For 9 crystals of three elements, we calculated the density and mean nearest-neighbour distance using PBE as implemented in CP2K 2026.2, and the results are collected here. We list the mean atomic mass for reference. It follows from the formula.

```
crystal   structure  density (g/cm³)  mean nearest-neighbour distance (Å)  mean atomic mass (u)
SbPO5            Cc             3.25                               1.6853                    33
Ba3SiSe       Pm-3m             3.67                               3.3395                   104
Ga4As3P         R3m             4.78                               2.4530                    67
Sr2CuO3        Immm             5.23                               2.1658                    48
Sc3InN4        C2/m             5.32                               2.2408                    38
LaZn2B       P6_222             6.05                               2.3766                    70
Re3P2S3       P-62m             9.85                               2.3638                    90
TlAu3O2       P-3m1            10.12                               2.3181                   138
Pt4SiGe3         Pm            12.83                               2.4906                   128
```

As a general tendency, the density is higher in crystals whose mean atomic mass is higher. Ba3SiSe and Sc3InN4 go against this trend: Ba3SiSe has the higher mean atomic mass of the two (104 u against 38 u), yet its density is lower (3.67 g/cm³ against 5.32 g/cm³).

Although its atoms are heavier, Ba3SiSe is the less dense of the two because they take up more room, with a volume per atom of 46.93 Å³ against 11.92 Å³ for Sc3InN4. Pt4SiGe3 shows the highest density in the table, at 12.83 g/cm³, while SbPO5 shows the lowest, at 3.25 g/cm³.